Ionisation energy and band gap computed for films that contain magnesium

For 11 films that contain magnesium, the ionisation energy and band gap were calculated with PBEsol in SIESTA 5.4.2 and collected in the table below. The geometries used here came from an earlier relaxation with PBE.

| crystal | crystal structure | film | ionisation energy (eV) | band gap (eV) |
|---|---|---|---|---|
| MgBe2Pb2S5(100) | C2/m | 12.9 Å | 5.42 | 0.79 |
| MgScGaO4(11-20) | R3m | 5.0 Å | 5.57 | 3.03 |
| CsMgCl3(11-20) | P6_3/mmc | 7.4 Å | 6.52 | 5.23 |
| MgZnO2(11-20) | P3m1 | 4.9 Å | 5.29 | 2.14 |
| CaMgH4(001) | P2_1/m | 12.0 Å | 4.72 | 2.61 |
| MgNb2O6(100) | P-42_1m | 9.5 Å | 7.52 | 2.97 |
| Mg2SeS(11-20) | P3m1 | 10.3 Å | 6.10 | 2.96 |
| MgSiP2(010) | Pna2_1 | 8.1 Å | 5.45 | 1.56 |
| MgSiO3(11-20) | R3c | 9.8 Å | 6.44 | 3.30 |
| MgZrO3(11-20) | R3c | 8.0 Å | 6.39 | 3.67 |
| Mg4TeSe3(11-20) | R3m | 8.7 Å | 5.75 | 2.40 |

- The largest band gap was calculated for CsMgCl3(11-20), at 5.23 eV, and the smallest band gap for MgBe2Pb2S5(100), at 0.79 eV.
- The crystals with the larger band gap generally also had the higher ionisation energy.
- Compared with MgSiP2(010), CaMgH4(001) had a larger band gap, 2.61 eV against 1.56 eV, but a lower ionisation energy, 4.72 eV against 5.45 eV, contrary to the tendency.